Crystals of space group R3: elastic constant C13, elastic constant C44 and maximum zone-centre phonon frequency without LO shift

In this exercise we look at 8 crystals of space group R3. Their elastic constant C13, elastic constant C44 and maximum zone-centre phonon frequency without LO shift were calculated with MACE-MPA-0, using MACE, and are listed in the table.

```
crystal     C13 (GPa)  C44 (GPa)  max. phonon at Γ, no LO shift (cm⁻¹)
TiZn2SiO6      113.69      93.09                                   770
ZrZn2SiO6      121.02      89.71                                   740
MgHfAl2O6       82.03      85.98                                   691
MgSn2PbO6       56.79      33.66                                   604
Zr2FeCuO6       96.10      41.65                                   599
La5YO9          73.93      56.61                                   488
Fe4Si3Ge        91.36     120.11                                   368
Ga5InAs4P2      32.85      26.72                                   318
```

A higher elastic constant C44 mostly goes with a higher elastic constant C13 in this table. Compare MgHfAl2O6 with Zr2FeCuO6. The elastic constant C44 of MgHfAl2O6 is higher (85.98 GPa against 41.65 GPa), while its elastic constant C13 is lower (82.03 GPa against 96.10 GPa). A second exception involves Fe4Si3Ge and ZrZn2SiO6. Fe4Si3Ge has the higher elastic constant C44 (120.11 GPa against 89.71 GPa), yet its elastic constant C13 of 91.36 GPa is lower than the 121.02 GPa found for ZrZn2SiO6. ZrZn2SiO6 has the highest elastic constant C13 in the table, 121.02 GPa, and Ga5InAs4P2 the lowest, 32.85 GPa. Averaged over the 3 crystals that contain silicon, the elastic constant C13 is 108.69 GPa, compared with 68.34 GPa for the rest.